# Crystals of space group C2/m that contain tellurium, with calculated density, lattice parameter b and volume per atom

The data cover 12 crystals of space group C2/m that contain tellurium. Their density, lattice parameter b and volume per atom were computed in SevenNet at the SevenNet-0+D3(BJ) level.

| crystal | density (g/cm³) | b (Å) | volume per atom (Å³) |
|---|---|---|---|
| Bi4Sb2Te9 | 7.5 | 4.332 | 32.82 |
| InBiTe3 | 7.4 | 4.301 | 31.78 |
| BiSbTe3 | 7.3 | 4.309 | 32.48 |
| Bi2Sb2Te5Se | 7.2 | 4.269 | 31.66 |
| BiSbTeSe2 | 7.1 | 4.173 | 28.94 |
| Sb2Te3 | 6.8 | 4.172 | 30.62 |
| Sb2Te2O | 6.5 | 4.184 | 26.20 |
| Sr2CdTeO6 | 6.1 | 5.772 | 13.96 |
| Sb4Te3S3 | 5.7 | 4.120 | 28.24 |
| Sr2MgTeO6 | 5.6 | 5.616 | 12.58 |
| GaTe | 5.5 | 4.060 | 29.69 |
| Sr2CaTeO6 | 5.2 | 5.809 | 14.08 |

The density mostly rises with the volume per atom. Crystals with a larger volume per atom usually show a higher density. Against the trend, the density of GaTe is lower than that of Sb2Te2O, at 5.5 g/cm³ against 6.5 g/cm³. This holds although the volume per atom of GaTe is larger, at 29.69 Å³ against 26.20 Å³. The density follows from two quantities. These are the mean atomic mass in u and the volume per atom in Å³. Their quotient times 1.6605 gives the density in g/cm³. Split the table by whether the crystals contain bismuth. The 5 that do have a mean density of 7.3 g/cm³. The others average 5.9 g/cm³. The highest density in the table belongs to Bi4Sb2Te9, at 7.5 g/cm³. The lowest belongs to Sr2CaTeO6, at 5.2 g/cm³.